Surface energy and work function across films with (11-20) faces

We calculate the surface energy and work function of 21 films with (11-20) faces with r2SCAN+rVV10, using the unnamed plane-wave code, and collect the results below.

```
crystal             crystal structure    film  surface energy (J/m²)  work function (eV)
SnPb2Se3(11-20)                 P-3m1   6.4 Å                  0.668                4.07
LaI(11-20)                  NiAs type   4.0 Å                  0.779                2.72
LiNiSO(11-20)                    P3m1   4.5 Å                  1.017                5.21
InCu2Sb(11-20)                  P-6m2   8.4 Å                  1.105                4.60
MoGeO2(11-20)                    R-3m   8.4 Å                  1.333                3.76
LiOsO3(11-20)                    R-3c   7.6 Å                  1.679                5.27
WMoN2(11-20)                     P3m1   4.4 Å                  1.712                3.65
ThAl2(11-20)                   P6/mmm   6.6 Å                  1.717                4.17
CoPtSi4(11-20)                   R-3m   5.8 Å                  1.775                5.00
AuPt(11-20)                   WC type   9.7 Å                  1.836                5.24
Al3NiPt(11-20)                   P3m1   4.1 Å                  1.888                4.84
Co2NiSi6(11-20)                 P-3m1   7.5 Å                  2.057                5.14
Al3Ni2(11-20)                   P-3m1   8.0 Å                  2.078                4.85
Si3PbC4(11-20)                   P3m1   4.9 Å                  2.116                4.85
Ti2CoNi2Si4(11-20)               P3m1   5.8 Å                  2.380                4.48
Ti3Al2Mo(11-20)                 P-3m1   8.9 Å                  2.513                4.68
LaY4N5(11-20)                    R-3m   5.3 Å                  2.655                2.67
SiC2(11-20)                      P3m1   7.3 Å                  2.669                4.90
Ta2BP(11-20)                     R-3m   6.7 Å                  2.849                4.57
NbN(11-20)                    WC type  11.7 Å                  3.535                4.23
TaWC(11-20)                      P3m1   9.2 Å                  4.016                4.07
```

LiOsO3(11-20) has the largest work function in the table, at 5.27 eV, and LaY4N5(11-20) the smallest, at 2.67 eV. In this set the surface energy does not follow the work function in any clear way. LaI(11-20) and LaY4N5(11-20) share almost the same work function (2.72 eV, 2.67 eV) and still differ clearly in surface energy (0.779 J/m², 2.655 J/m²).